For 10 crystals of space group P3 that contain oxygen, the minimum direct gap, density and lattice parameter a were calculated with PBEsol using VASP, and the results are collected in the table below. The mean atomic mass listed here requires no calculation beyond averaging the atomic masses in the formula.

```
crystal      minimum direct gap (eV)  density (g/cm³)  a (Å)  mean atomic mass (u)
TiSi3O8                         4.40             2.03  5.247                 21.68
ZrSi3O8                         5.17             2.26  5.306                 25.29
Si3SnO8                         3.45             2.60  5.200                 27.58
Ti3GeO8                         3.61             2.06  5.801                 28.69
Si2GeSnO8                       3.43             2.85  5.235                 31.29
RbKAl2Ge2O8                     3.76             3.38  5.300                 32.27
ZrSiGe2O8                       4.37             2.80  5.319                 32.71
HfSi2GeO8                       4.59             3.21  5.295                 36.27
WSiGe2O8                        3.05             3.32  5.237                 40.43
GeSn3O8                         2.23             3.49  5.513                 46.40
```

In terms of lattice parameter a, Ti3GeO8 (5.801 Å) and Si3SnO8 (5.200 Å) mark the two ends of the range. There is no evident trend linking the lattice parameter a to the mean atomic mass across these entries. A mean lattice parameter a of 5.263 Å is found for the 7 crystals that contain silicon, and one of 5.538 Å for those that do not.